**Poisson's ratio, transverse speed of sound, longitudinal speed of sound and elastic constant C12 for a set of crystals that contain antimony**

Calculations with CHGNet 0.3.0, performed in the chgnet package, yield the Poisson's ratio, transverse speed of sound, longitudinal speed of sound and elastic constant C12 of the 9 crystals that contain antimony listed below.

```json
[
  {"crystal": "FeSbO3", "structure": "R3c", "Poisson's ratio": 0.3454, "transverse speed of sound (km/s)": 2.00, "longitudinal speed of sound (km/s)": 4.1, "C12 (GPa)": 78.68},
  {"crystal": "AgSn2SbO6", "structure": "R3", "Poisson's ratio": 0.3530, "transverse speed of sound (km/s)": 2.00, "longitudinal speed of sound (km/s)": 4.2, "C12 (GPa)": 67.83},
  {"crystal": "MnNiSb", "structure": "half-Heusler", "Poisson's ratio": 0.3713, "transverse speed of sound (km/s)": 1.82, "longitudinal speed of sound (km/s)": 4.0, "C12 (GPa)": 70.90},
  {"crystal": "Ni3Cu2SbO8", "structure": "R-3m", "Poisson's ratio": 0.4178, "transverse speed of sound (km/s)": 1.74, "longitudinal speed of sound (km/s)": 4.6, "C12 (GPa)": 88.06},
  {"crystal": "LaSb", "structure": "rock salt", "Poisson's ratio": 0.4308, "transverse speed of sound (km/s)": 0.88, "longitudinal speed of sound (km/s)": 2.5, "C12 (GPa)": 24.28},
  {"crystal": "YSb", "structure": "rock salt", "Poisson's ratio": 0.4032, "transverse speed of sound (km/s)": 1.37, "longitudinal speed of sound (km/s)": 3.4, "C12 (GPa)": 38.25},
  {"crystal": "KSbO3", "structure": "R-3", "Poisson's ratio": 0.3256, "transverse speed of sound (km/s)": 2.52, "longitudinal speed of sound (km/s)": 5.0, "C12 (GPa)": 61.15},
  {"crystal": "GaAlSb2", "structure": "P-4m2", "Poisson's ratio": 0.4364, "transverse speed of sound (km/s)": 1.09, "longitudinal speed of sound (km/s)": 3.2, "C12 (GPa)": 38.67},
  {"crystal": "Fe3SbO7", "structure": "R3m", "Poisson's ratio": 0.3772, "transverse speed of sound (km/s)": 2.27, "longitudinal speed of sound (km/s)": 5.1, "C12 (GPa)": 76.57}
]
```

Crystals with a higher elastic constant C12 tend to have a higher longitudinal speed of sound as well. An exception is FeSbO3 compared with KSbO3. Although FeSbO3 has the higher elastic constant C12, 78.68 GPa against 61.15 GPa, its longitudinal speed of sound of 4.1 km/s is lower than the 5.0 km/s of KSbO3. The highest elastic constant C12 in the table belongs to Ni3Cu2SbO8, with 88.06 GPa, and the lowest to LaSb, with 24.28 GPa. Of the crystals listed, 5 contain oxygen. Their mean elastic constant C12 is 74.46 GPa, while that of the others is 43.03 GPa.